**Calculated minimum direct gaps of crystals of space group Cc**

For 10 crystals of space group Cc I calculated the minimum direct gaps with PBE, running the calculations in VASP. The table lists the results. All structures come from an earlier relaxation with PBEsol, and I used them as they were. The mean atomic mass follows from the chemical formula alone, so it is not a computed result.

\begin{tabular}{lrr}
\hline
crystal & minimum direct gap (eV) & mean atomic mass (u) \\
\hline
Si3Ge3N8 & 3.57 & 29.6 \\
SnCO4 & 2.64 & 32.5 \\
ZnSiS3 & 2.60 & 37.9 \\
AlInO3 & 2.45 & 38.0 \\
Ge2PNO & 2.21 & 41.2 \\
SiGe & 0.63 & 50.4 \\
GaInS3 & 1.34 & 56.1 \\
LiAgSe3C & 1.25 & 60.6 \\
GaCuSeS & 0.48 & 61.1 \\
Ga2Se3 & 1.10 & 75.3 \\
\hline
\end{tabular}

The mean atomic mass and the minimum direct gap tend to run against each other: where the mean atomic mass is higher, the minimum direct gap is mostly smaller. This does not hold for LiAgSe3C and SiGe: LiAgSe3C has the higher mean atomic mass of the two, 60.6 u against 50.4 u, and still the larger minimum direct gap, 1.25 eV against 0.63 eV. The minimum direct gap ranges from 0.48 eV for GaCuSeS up to 3.57 eV for Si3Ge3N8.